Overview of the calculated defect formation energy and maximum gap near the Fermi level of point defects in crystals that contain aluminium

For 15 point defects in crystals that contain aluminium, the defect formation energy and maximum gap near the Fermi level were calculated with PBEsol. The calculations were performed with Quantum ESPRESSO, and the results are collected in the table.

| crystal | crystal structure | defect | defect formation energy (eV) | max. gap near the Fermi level (eV) |
|---|---|---|---|---|
| Sc3AlN4 | Pmmm | N vacancy (site 3 of 3), +0.75% biaxial strain in the (100) plane, cell of 31 atoms | 3.992 | 0.36 |
| ScAlCO | P6_3mc | C vacancy, cell of 31 atoms | 2.562 | 0.82 |
| Al2CS | R3m | S-on-C antisite, cell of 28 atoms | -0.995 | 1.01 |
| AlGaIn2N4 | I-4 | Al-on-In antisite (site 2 of 2), cell of 32 atoms | -2.448 | 1.02 |
| AlInCu2O4 | P-3m1 | Cu vacancy, cell of 31 atoms | 1.157 | 1.14 |
| YAl2N3 | Cmc2_1 | N vacancy (5-fold site), cell of 35 atoms | 4.776 | 1.38 |
| ScAl2InN4 | P3m1 | Li interstitial, cell of 33 atoms | 1.177 | 1.69 |
| AlBN2 | P3m1 | N vacancy (next to 1 Al and 3 B), cell of 35 atoms | 4.895 | 2.05 |
| GaAlN2 | Cm | Ga vacancy (site 2 of 3), cell of 35 atoms | 7.626 | 2.14 |
| Sc2AlInO6 | R3 | Sc interstitial, cell of 41 atoms | 1.749 | 2.42 |
| AlGaO3 | Cm | O vacancy (site 5 of 6), cell of 29 atoms | 4.838 | 2.75 |
| ScAlIn2O6 | R3 | Al-on-In antisite (site 2 of 2), cell of 40 atoms | -3.051 | 2.87 |
| Sr2TaAlO6 | Fm-3m | Li interstitial, cell of 41 atoms | 2.626 | 3.63 |
| Al3InO6 | R3 | Al-on-In antisite, cell of 40 atoms | -3.432 | 3.87 |
| LaYAl2O6 | R32 | Y-on-La antisite, cell of 40 atoms | -0.009 | 4.69 |

When the crystals are compared by maximum gap near the Fermi level, no consistent trend in the defect formation energy is observed. The highest defect formation energy in the table is found for the Ga vacancy in GaAlN2, at 7.626 eV, and the lowest for the Al-on-In antisite in Al3InO6, at -3.432 eV. Averaged over the 6 crystals that contain indium, the defect formation energy is -0.808 eV. For the other crystals, the average is 3.368 eV. Defect energies are reported for neutral defects, with atoms exchanged with the pure elements.